The table below lists the minimum direct gap, electron affinity and mean nearest-neighbour distance of 15 films that contain aluminium, as calculated with PBEsol in the unnamed code.

| crystal | crystal structure | film | minimum direct gap (eV) | electron affinity (eV) | mean nearest-neighbour distance (Å) |
|---|---|---|---|---|---|
| AlGa4Bi5(100) | Imm2 | 4.5 Å | 1.004 | 3.781 | 2.7081 |
| Al3Ga2Sb5(100) | C2 | 9.7 Å | 0.532 | 4.109 | 2.6816 |
| AlGa2InSb4(11-20) | R3m | 4.4 Å | 1.308 | 3.821 | 2.6338 |
| AlIn2Sb2As(100) | Imm2 | 4.4 Å | 1.266 | 3.773 | 2.5602 |
| AlInAs2(11-20) | R3m | 10.4 Å | 1.059 | 4.333 | 2.4878 |
| Al4GaSbAs4(11-20) | R3m | 8.2 Å | 1.159 | 4.277 | 2.4572 |
| Al2SbP(11-20) | P3m1 | 10.2 Å | 1.113 | 4.065 | 2.4194 |
| AlP(10-10) | wurtzite | 13.4 Å | 1.822 | 4.052 | 2.3329 |
| Al2Ga3SbP4(11-20) | R3m | 3.9 Å | 1.891 | 3.775 | 2.3241 |
| Sc4AlGaN6(010) | C2/m | 13.8 Å | 0.609 | 2.793 | 2.0960 |
| Al2GaIn3N6(010) | Cm | 14.9 Å | 0.822 | 4.460 | 1.9368 |
| ScAlGaN3(11-20) | P3m1 | 8.1 Å | 1.847 | 2.748 | 1.9034 |
| NbAlO4(100) | P2_1 | 9.7 Å | 2.550 | 4.971 | 1.8637 |
| AlN(10-10) | wurtzite | 13.5 Å | 2.852 | 2.971 | 1.8501 |
| AlGaO3(010) | Cc | 8.4 Å | 3.131 | 4.093 | 1.7307 |

- At one end of the range lies NbAlO4(100), whose electron affinity of 4.971 eV is the largest in the table. At the other end lies ScAlGaN3(11-20), with 2.748 eV.
- The minimum direct gap and the electron affinity appear to vary independently of each other in this set.
- If AlP(10-10) is compared with ScAlGaN3(11-20), the values of minimum direct gap, 1.822 eV and 1.847 eV, are seen to be close, while those of electron affinity, 4.052 eV and 2.748 eV, are not.
- For the 4 crystals that contain nitrogen, the electron affinity averages 3.243 eV. The remaining crystals average 4.095 eV.